## Crystals of space group C2/m: Fermi velocity, density and volume per atom

The following values of Fermi velocity, density and volume per atom were calculated for 7 crystals of space group C2/m with PBE, using Quantum ESPRESSO. The mean atomic mass in the table is taken from the chemical formula, not from the calculations.

```
crystal  mean Fermi velocity (×10⁵ m/s)  mean atomic mass (u)  density (g/cm³)  volume per atom (Å³)
NiCu2Pt                            4.61                 95.22             12.5                  12.7
PtIr                               3.86                193.65             21.4                  15.0
Al3Ag                             11.20                 47.20              4.6                  16.9
Ag                                13.91                107.87             10.1                  17.8
GaAuS2                             5.47                 82.70              7.5                  18.4
Se                                 5.68                 78.97              5.7                  23.2
InSb                              10.24                118.29              7.1                  27.7
```

- In most cases, a higher mean atomic mass goes with a higher density.
- The tendency does not hold for InSb and NiCu2Pt. The mean atomic mass of InSb is higher, 118.29 u against 95.22 u, but its density, 7.1 g/cm³, is lower than that of NiCu2Pt, 12.5 g/cm³.
- For InSb the mean atomic mass is the higher, yet the density is the lower. This is explained by the volume per atom: 27.7 Å³ for InSb, compared with 12.7 Å³ for NiCu2Pt.